**Young's modulus, minimum optical phonon frequency and elastic constant C44 for a set of crystals of space group P4/mmm**

The table lists the Young's modulus, minimum optical phonon frequency and elastic constant C44 of 14 crystals of space group P4/mmm, calculated with PET-MAD-S 1.6 in UPET.

```
crystal     Young's modulus (GPa)  min. optical phonon at Γ (cm⁻¹)  C44 (GPa)
Cs5ICl4                     16.07                              -32       5.38
CsNaF2                      35.97                             -167       8.49
K2ClF                       34.11                              -69       8.95
Cs4WSnCl12                  16.98                               41       9.00
GePbB12                    142.95                             -142      16.57
CuSnPF                      90.82                               44      18.78
VInPb2O6                   124.81                             -468      19.84
CaGe3Se2S2                  94.80                             -157      24.11
K2ZrWS6                    105.66                             -150      28.20
LaYP2                      131.26                              101      41.10
TaMoC2                     316.85                             -133      75.58
NbW3                       263.34                              130     101.31
Y2Sc5AlN8                  341.96                             -257     145.10
HfTiC2                     418.69                              205     159.99
```

As a rule, where the Young's modulus is higher, the elastic constant C44 is higher too. GePbB12 and CaGe3Se2S2 run against this: GePbB12 has the higher Young's modulus (142.95 GPa against 94.80 GPa), yet its elastic constant C44 is lower (16.57 GPa against 24.11 GPa). The 3 crystals that contain chlorine have a mean Young's modulus of 22.39 GPa, the others one of 187.92 GPa. Imaginary frequencies appear in the table with a negative sign. Each one means that the structure, as given, is not stable. These results say nothing about whether every crystal listed can be made. Some of them exist only on paper.